Calculations with vdW-DF-cx in SIESTA give the mean nearest-neighbour distance and band gap of the 10 crystals of space group Fmm2 collected in the table.

| crystal | mean nearest-neighbour distance (Å) | band gap (eV) |
|---|---|---|
| In2B3N5 | 1.584 | 1.603 |
| InB2N3 | 1.573 | 1.789 |
| ScB2N3 | 1.556 | 0.413 |
| AlB2N3 | 1.526 | 2.405 |
| B2SbN3 | 1.578 | 0.000 |
| MgZnO2 | 1.989 | 1.864 |
| Rb2Zr2Au2PN3 | 2.236 | 0.737 |
| BP | 1.875 | 0.000 |
| Rb2Hf2Au2PN3 | 2.225 | 0.868 |
| Rb2Ti2Au2PN3 | 2.158 | 0.865 |

Knowing the mean nearest-neighbour distance of a crystal in this table tells us little about its band gap.